### Minimum direct gaps of crystals of space group P2_1/c

The table below covers 14 crystals of space group P2_1/c. The minimum direct gaps in it were calculated with LDA, using GPAW 26.7.0. Before these calculations, the crystal structures had already been relaxed with r2SCAN+D3(BJ). You get the mean atomic mass straight from the formula, so it isn't a calculated result.

| crystal | minimum direct gap (eV) | mean atomic mass (u) |
|---|---|---|
| ZrSe2 | 0.64 | 83.1 |
| GeBr4 | 2.76 | 78.4 |
| H3C8NOF2 | 0.93 | 11.1 |
| Se3Cl2 | 1.54 | 61.6 |
| C5F4 | 2.94 | 15.1 |
| H2C3S2 | 1.23 | 14.6 |
| Se | 1.13 | 79.0 |
| AsS | 1.65 | 53.5 |
| Te3Cl2 | 1.33 | 90.7 |
| SnH20Se2C8Cl4 | 2.52 | 15.3 |
| ZnH6C2 | 4.34 | 10.6 |
| SnBr4 | 2.29 | 87.7 |
| SiBr4 | 3.90 | 69.5 |
| P2S3 | 2.19 | 31.6 |

- Among these crystals, ZnH6C2 has the largest minimum direct gap, 4.34 eV, while ZrSe2 has the smallest, 0.64 eV.
- So here the mean atomic mass doesn't follow the minimum direct gap in any obvious way.
- The 3 crystals that contain bromine have a mean minimum direct gap of 2.98 eV, and the rest have one of 1.86 eV.
- If we go down the group in the series SiBr4 3.90 eV, GeBr4 2.76 eV, SnBr4 2.29 eV, the minimum direct gap keeps falling.